Calculated surface energy and mean nearest-neighbour distance of films with (11-20) faces that contain selenium

For this exercise, the surface energy and mean nearest-neighbour distance of 13 films with (11-20) faces that contain selenium were calculated with PET-MAD-S 1.6, using UPET, and collected in the table below.

\begin{tabular}{lrrrr}
\hline
crystal & crystal structure & film & surface energy (J/m²) & mean nearest-neighbour distance (Å) \\
\hline
SnPbTeSe(11-20) & R3m & 6.6 Å & 0.44 & 2.8211 \\
Pb5SeS4(11-20) & R-3m & 6.4 Å & 0.61 & 2.7152 \\
Cd3Te2Se(11-20) & P3m1 & 6.9 Å & 0.32 & 2.7021 \\
CdPbTeSe(11-20) & R3m & 8.7 Å & 0.23 & 2.6917 \\
Hg5Te3Se2(11-20) & R3m & 4.6 Å & 0.15 & 2.6743 \\
Hg2TeSe(11-20) & R3m & 4.5 Å & 0.15 & 2.6524 \\
CdHg2Se3(11-20) & P3m1 & 8.7 Å & 0.25 & 2.5979 \\
Cd3SeS2(11-20) & P3m1 & 8.5 Å & 0.40 & 2.5056 \\
Cd2SeS(11-20) & P3m1 & 4.3 Å & 0.32 & 2.4941 \\
Zn5Te3Se2(11-20) & R3m & 4.3 Å & 0.29 & 2.4757 \\
Zn2TeSe(11-20) & P3m1 & 6.2 Å & 0.34 & 2.4509 \\
InCuSe2(11-20) & R3m & 8.3 Å & 0.37 & 2.4418 \\
Zn4TeSe2S(11-20) & P3m1 & 6.1 Å & 0.36 & 2.3799 \\
\hline
\end{tabular}

Taking only the 3 crystals that contain mercury, we obtained a mean surface energy of 0.18 J/m², compared with 0.37 J/m² for all others. In this table, the surface energy and the mean nearest-neighbour distance showed no clear relation to each other.